# Computed band gap, surface energy, electron affinity and ionisation energy for films with (11-20) faces

Using PBEsol in VASP, we calculated the band gap, surface energy, electron affinity and ionisation energy of 9 films with (11-20) faces, and the results are listed below.

```json
[
  {"crystal": "Al4SbP3(11-20)", "crystal structure": "R3m", "film": "8.0 Å", "band gap (eV)": 0.79, "surface energy (J/m²)": 0.74, "electron affinity (eV)": 4.410, "ionisation energy (eV)": 5.2},
  {"crystal": "YTeF(11-20)", "crystal structure": "R-3m", "film": "8.2 Å", "band gap (eV)": 1.08, "surface energy (J/m²)": 0.45, "electron affinity (eV)": 3.582, "ionisation energy (eV)": 4.7},
  {"crystal": "ZnBe3Se2S2(11-20)", "crystal structure": "R3m", "film": "9.0 Å", "band gap (eV)": 1.92, "surface energy (J/m²)": 0.42, "electron affinity (eV)": 3.836, "ionisation energy (eV)": 5.8},
  {"crystal": "Tl3IBr2(11-20)", "crystal structure": "P-6m2", "film": "9.1 Å", "band gap (eV)": 2.28, "surface energy (J/m²)": 0.13, "electron affinity (eV)": 2.858, "ionisation energy (eV)": 5.1},
  {"crystal": "Cd2H2BrClO2(11-20)", "crystal structure": "P3m1", "film": "5.5 Å", "band gap (eV)": 2.63, "surface energy (J/m²)": 0.36, "electron affinity (eV)": 4.233, "ionisation energy (eV)": 6.9},
  {"crystal": "MgTiBi2O6(11-20)", "crystal structure": "R-3", "film": "5.6 Å", "band gap (eV)": 3.09, "surface energy (J/m²)": 0.46, "electron affinity (eV)": 2.204, "ionisation energy (eV)": 5.3},
  {"crystal": "LaAlO3(11-20)", "crystal structure": "R-3c", "film": "8.0 Å", "band gap (eV)": 3.78, "surface energy (J/m²)": 1.41, "electron affinity (eV)": 2.448, "ionisation energy (eV)": 6.2},
  {"crystal": "K2BrCl(11-20)", "crystal structure": "R-3m", "film": "6.8 Å", "band gap (eV)": 3.90, "surface energy (J/m²)": 0.26, "electron affinity (eV)": 1.622, "ionisation energy (eV)": 5.5},
  {"crystal": "YAlO3(11-20)", "crystal structure": "R-3c", "film": "5.3 Å", "band gap (eV)": 4.05, "surface energy (J/m²)": 1.33, "electron affinity (eV)": 2.341, "ionisation energy (eV)": 6.4}
]
```

For electron affinity, the extremes are Al4SbP3(11-20) (4.410 eV), with the largest value, and K2BrCl(11-20) (1.622 eV), with the smallest value. A larger electron affinity mostly comes with a smaller band gap in this table, though not in every case. Exceptions exist. Take Cd2H2BrClO2(11-20): its electron affinity, 4.233 eV, is larger than that of YTeF(11-20), 3.582 eV. Yet its band gap, 2.63 eV, is larger than that of YTeF(11-20), 1.08 eV.